# Films with (110) faces that contain oxygen: mean nearest-neighbour distance and band gap

The table lists the mean nearest-neighbour distance and band gap of 6 films with (110) faces that contain oxygen, all calculated with PBE in Quantum ESPRESSO.

| crystal | crystal structure | film | mean nearest-neighbour distance (Å) | band gap (eV) |
|---|---|---|---|---|
| LiInO(110) | P4/mmm | 8.6 Å | 2.115 | 0.0 |
| Ba2CaOsO6(110) | Fm-3m | 11.9 Å | 2.137 | 0.0 |
| LiGaO2(110) | P4/mmm | 6.4 Å | 1.931 | 0.5 |
| NbCrO4(110) | I4_1md | 9.4 Å | 1.900 | 0.8 |
| SnSiO4(110) | I4_1/amd | 4.6 Å | 1.749 | 1.8 |
| CaSO4(110) | F-43m | 9.1 Å | 1.591 | 4.0 |

The mean nearest-neighbour distance and the band gap mostly move in opposite directions in this table.